For 14 crystals that contain gallium, the elastic constant C12, minimum optical phonon frequency and shear modulus were calculated with PET-MAD-S 1.6+D3(BJ), using UPET, and the results are collected in the following table.

```
crystal	structure	C12 (GPa)	min. optical phonon at Γ (cm⁻¹)	shear modulus (GPa)
Al3Ga5Te8	P3m1	19.97	12.18	16
GaInS2	P6_3mc	30.98	23.09	20
AlGaAg2Se4	I-4	50.77	29.55	17
Ga6InAs7	R3m	37.83	31.28	38
AlGa2InSb4	P3m1	33.52	32.12	26
Ga5SbAs4	R3m	36.01	40.63	39
Al2GaIn2P5	R3m	48.28	43.52	39
GaInSe2	R3m	23.51	45.70	18
Al4GaAsP4	R3m	48.47	58.08	47
GaIn2As2N	I-4m2	35.71	59.62	37
GaCu2BSe4	I-4	60.78	66.54	37
GaP	wurtzite	53.84	81.01	51
YAlGaN3	P3m1	166.96	103.19	97
Al4GaN5	R3m	109.11	116.04	128
```

The highest shear modulus in the table is found for Al4GaN5, at 128 GPa, and the lowest shear modulus for Al3Ga5Te8, at 16 GPa. As a rule, though not without exceptions, the minimum optical phonon frequency is higher for those crystals whose shear modulus is higher.

Exceptions do occur. For Ga6InAs7, a shear modulus of 38 GPa is found together with a minimum optical phonon frequency of 31.28 cm⁻¹, and for GaInSe2, a shear modulus of 18 GPa together with a minimum optical phonon frequency of 45.70 cm⁻¹. Thus Ga6InAs7 has the higher shear modulus, but its minimum optical phonon frequency is lower. Likewise, the tendency is not followed by Ga5SbAs4 and GaIn2As2N. For Ga5SbAs4, a shear modulus of 39 GPa is found, against 37 GPa for GaIn2As2N, while the minimum optical phonon frequency of Ga5SbAs4 (40.63 cm⁻¹) is lower than that of GaIn2As2N (59.62 cm⁻¹). Averaged over the 3 crystals that contain nitrogen, the shear modulus comes to 87 GPa, against 32 GPa for the crystals that do not.